### Calculated mean nearest-neighbour distance and band gap for crystals that contain lutetium

The table gives mean nearest-neighbour distance and band gap of 8 crystals that contain lutetium. These are calculated values, obtained with WC in Quantum ESPRESSO.

<table>
<tr><th>crystal</th><th>mean nearest-neighbour distance (Å)</th><th>band gap (eV)</th></tr>
<tr><td>LaLuO3 (P3m1)</td><td>2.24</td><td>4.15</td></tr>
<tr><td>LuAlP2 (P3m1)</td><td>2.44</td><td>1.52</td></tr>
<tr><td>Lu2O3 (P-3m1)</td><td>2.18</td><td>4.35</td></tr>
<tr><td>LuHf (WC type)</td><td>3.20</td><td>0.00</td></tr>
<tr><td>LuIn3 (Cu3Au type)</td><td>3.20</td><td>0.00</td></tr>
<tr><td>LuNiSb (half-Heusler)</td><td>2.68</td><td>0.22</td></tr>
<tr><td>LuNbO4 (P-4m2)</td><td>2.05</td><td>1.76</td></tr>
<tr><td>LuInN2 (P4/mmm)</td><td>2.34</td><td>0.00</td></tr>
</table>

Mean band gap: 3.42 eV for the 3 crystals that contain oxygen, 0.35 eV for the rest. The trend is negative. Crystals whose band gap is larger usually show a smaller mean nearest-neighbour distance. An exception: LuNiSb has a larger band gap than LuInN2 (0.22 eV, 0.00 eV), but a larger mean nearest-neighbour distance (2.68 Å, 2.34 Å).